Crystals that contain aluminium and their mean nearest-neighbour distance and density

Listed here are 17 crystals that contain aluminium with their mean nearest-neighbour distance and density. The values come from calculations with PBEsol, run in the unnamed code.

| crystal | mean nearest-neighbour distance (Å) | density (g/cm³) |
|---|---|---|
| Al2GaP3 (P3m1) | 2.363 | 2.95 |
| SrAl4 (I4/mmm) | 2.779 | 2.98 |
| Mg4Al3In (R-3m) | 3.002 | 3.02 |
| Al3GaIn2As6 (C2) | 2.490 | 4.69 |
| Al2In2PN3 (Cm) | 2.019 | 4.92 |
| AlGa3In2As6 (C2) | 2.489 | 5.18 |
| AlSb (rock salt) | 2.846 | 5.36 |
| AlIn4Sb2As3 (Cm) | 2.608 | 5.39 |
| Al2Ga3InN6 (P3m1) | 1.935 | 5.46 |
| SrNbAl2O6 (I-42m) | 1.975 | 5.52 |
| LuScAl2O6 (P-3m1) | 1.919 | 5.70 |
| SrAl2SnO6 (P4/mmm) | 1.993 | 5.77 |
| NbAl (P4/mmm) | 2.806 | 6.06 |
| AlIn3Se4 (Pm-3m) | 2.865 | 6.07 |
| Y3Al3In2N8 (Cm) | 2.170 | 6.09 |
| TiAlRu2 (P4/mmm) | 2.605 | 8.41 |
| AlFe6BiN2 (Fm-3m) | 2.075 | 8.84 |

No clear relation between mean nearest-neighbour distance and density appears in this table. In this set the density is highest for AlFe6BiN2 (8.84 g/cm³) and lowest for Al2GaP3 (2.95 g/cm³). AlIn4Sb2As3 and TiAlRu2 have nearly the same mean nearest-neighbour distance, 2.608 Å and 2.605 Å, but clearly different densities, 5.39 g/cm³ and 8.41 g/cm³.